### Table of computed maximum gap near the Fermi level and change in volume per atom for point defects in crystals that contain lithium

This table gives calculated values of the maximum gap near the Fermi level and change in volume per atom for 7 point defects in crystals that contain lithium. The calculations used WC and were carried out in SIESTA.

| crystal | crystal structure | defect | max. gap near the Fermi level (eV) | change in volume (%) |
|---|---|---|---|---|
| Li2ZnCdP2 | P-4m2 | 6.25% Pb | 0.9 | 3.87 |
| LiAsF6 | R-3 | Sb-doped, cell of 32 atoms | 4.4 | 2.46 |
| Li3Sb | P6_3/mmc | Pb-doped, cell of 24 atoms | 0.6 | 1.65 |
| LiNbO3 | R3c | 12.5% Ru | 1.5 | −0.42 |
| KLiTe | P4/nmm | 12.5% Co, +1.5% biaxial strain in the (001) plane | 0.6 | −1.12 |
| Li2ZnSnS4 | I-4 | Ga-doped, cell of 32 atoms | 2.1 | −1.71 |
| LiLaSO | P4/nmm | 12.5% Hf | 2.4 | −2.08 |

The values given here reveal no systematic dependence of the maximum gap near the Fermi level on the change in volume per atom.